In this section I turn to 11 sheets that contain sulfur. Their electron affinity and ionisation energy, as listed below, come from calculations with optB88-vdW that I carried out in VASP. The geometries come from an earlier relaxation with PBE+D3(BJ).

\begin{tabular}{lrrr}
\hline
crystal & form & electron affinity (eV) & ionisation energy (eV) \\
\hline
WSeS & 2 layers & 3.69 & 4.747 \\
MoSeS & 2 layers & 3.96 & 4.851 \\
Mo2SeS3 & 2 layers & 4.19 & 5.223 \\
Bi2S2O & single layer & 4.29 & 5.273 \\
WS2 & 2 layers & 4.18 & 5.538 \\
WMoS4 & 2 layers & 4.43 & 5.618 \\
MoS2 & turned 180°, S over a hollow & 4.42 & 5.683 \\
PtSnS4 & 3 layers & 5.37 & 6.230 \\
SnSeS & 3 layers & 5.57 & 6.313 \\
GaS & single layer & 4.05 & 6.552 \\
ZrHfS4 & single layer & 5.47 & 6.588 \\
\hline
\end{tabular}

I find that electron affinity and ionisation energy tend to rise together: where the electron affinity is larger, the ionisation energy is usually higher as well. I note an exception in WMoS4 and GaS. Although WMoS4 has a larger electron affinity (4.43 eV) than GaS (4.05 eV), its ionisation energy of 5.618 eV is lower than the 6.552 eV found for GaS. Averaged over the 4 crystals that contain selenium, the ionisation energy is 5.284 eV. For the remaining crystals the mean is 5.926 eV. The ionisation energy ranges from 4.747 eV for WSeS to 6.588 eV for ZrHfS4.